Crystals of space group P31m that contain antimony: lattice parameter a and density

Below are the lattice parameter a and density of 6 crystals of space group P31m that contain antimony. The values are results of MACE-MPA-0+D3(BJ) calculations carried out with MACE 0.3.16. Unlike the other columns, the mean atomic mass is not calculated but taken from the formula.

\begin{tabular}{lrrr}
\hline
crystal & a (Å) & mean atomic mass (u) & density (g/cm³) \\
\hline
Al5InSb6 & 7.59 & 81.69 & 4.556 \\
In6SbAs2P3 & 7.43 & 87.79 & 5.196 \\
Al3In3Sb2AsP3 & 7.18 & 69.73 & 4.506 \\
Al3Ga3Sb2As3P & 7.06 & 65.78 & 4.538 \\
Al3Ga3SbAs3P2 & 6.93 & 58.22 & 4.246 \\
B6Sb5N & 6.13 & 57.31 & 6.056 \\
\hline
\end{tabular}

The mean atomic mass and the lattice parameter a tend to increase together: crystals with a higher mean atomic mass mostly have a larger lattice parameter a. The trend is broken by In6SbAs2P3 and Al5InSb6. With 87.79 u, In6SbAs2P3 has a higher mean atomic mass than Al5InSb6 with 81.69 u, but the lattice parameter a of In6SbAs2P3 (7.43 Å) is smaller than that of Al5InSb6 (7.59 Å). The 3 crystals that contain indium have a mean lattice parameter a of 7.40 Å. For the others, the mean is 6.71 Å.